## Band gap and volume per atom of crystals that contain oxygen

For 6 crystals that contain oxygen, the table gives the band gap and volume per atom as calculated with r2SCAN. The calculations were run in VASP 6.6.1.

```
crystal     structure  band gap (eV)  volume per atom (Å³)
CsFeMo2O8       P-3m1            1.9                18.872
AlMoO4           Cmmm            0.0                 9.857
BaSrZrNbO6       Pmmm            0.0                14.024
In3Cu5O4           C2            0.0                16.565
Ti3NbO8          P2/m            0.0                10.795
ZrHfTa2O8          Pm            0.0                11.051
```

Of all the crystals here, CsFeMo2O8 has the largest volume per atom (18.872 Å³), while AlMoO4 has the smallest (9.857 Å³). Crystals with a larger band gap mostly have a larger volume per atom as well. Keep in mind that these calculations say nothing about whether each crystal can actually be made. Some of them are known only on paper.